### Crystals of space group Cmcm and their volume per atom and density

The table below lists the volume per atom and density of 6 crystals of space group Cmcm, calculated with PBEsol in GPAW. The column of mean atomic mass derives from the chemical formula rather than from the calculations.

```
crystal   mean atomic mass (u)  volume per atom (Å³)  density (g/cm³)
CdAgAsO4                 51.31                 13.35              6.4
Pt                      195.08                 15.15             21.4
VSe                      64.96                 16.79              6.4
KTaO3                    53.61                 19.78              4.5
Ce                      140.12                 24.00              9.7
InSb                    118.29                 26.75              7.3
```

The density ranges from 4.5 g/cm³ for KTaO3 to 21.4 g/cm³ for Pt. In general, a higher mean atomic mass goes with a higher density in this table, though not in every case.

Compared with CdAgAsO4, KTaO3 has the higher mean atomic mass (53.61 u against 51.31 u), but its density, 4.5 g/cm³, is lower than the 6.4 g/cm³ of CdAgAsO4. Although its atoms are heavier, KTaO3 is the less dense of the two because they take up more room, 19.78 Å³ per atom against 13.35 Å³ for CdAgAsO4.